The following table covers 11 crystals of four elements and gives their density of states near the Fermi level, density and volume per atom as calculated with r2SCAN in GPAW. The mean atomic mass column reflects the formula of each crystal, not a computed value.

```
crystal            DOS within 0.2 eV of the Fermi level (states/eV per atom)  density (g/cm³)  volume per atom (Å³)  mean atomic mass (u)
ZrTi2CN2 (I4/mmm)                                                        0.4              5.8                  10.8                    38
TiRuCN (P3m1)                                                            0.5              7.2                  10.0                    44
Ti2Mo2CN (Imm2)                                                          0.8              6.9                  12.6                    52
Si3Ge3SnC (Pm)                                                           0.1              4.5                  19.9                    54
LiMgCdPd (F-43m)                                                         0.3              6.2                  16.8                    63
TiTaWSi6 (P2)                                                            0.3              7.7                  13.9                    65
HfTaNb2N4 (P3m1)                                                         0.3             11.3                  11.1                    75
TaMoSiC (R3m)                                                            0.8              9.7                  13.5                    79
TiTaNb2Ru4 (Amm2)                                                        0.9             11.0                  15.5                   102
PdPtAsI (P3m1)                                                           0.6              9.7                  21.5                   126
IrPbAsP (P3m1)                                                           0.4              8.4                  24.9                   126
```

In general, where the density is higher, the mean atomic mass is higher too. Compare HfTaNb2N4 and IrPbAsP. The density of HfTaNb2N4 is higher, 11.3 g/cm³ against 8.4 g/cm³, yet its mean atomic mass of 75 u is lower than the 126 u of IrPbAsP.

The atoms of IrPbAsP are heavier than those of HfTaNb2N4, yet IrPbAsP has the lower density. Its volume per atom of 24.9 Å³ against 11.1 Å³ for HfTaNb2N4 explains this, because density is mean atomic mass over volume per atom. The density ranges from 4.5 g/cm³ for Si3Ge3SnC up to 11.3 g/cm³ for HfTaNb2N4. The 4 crystals that contain tantalum have a mean density of 9.9 g/cm³, the others 7.0 g/cm³.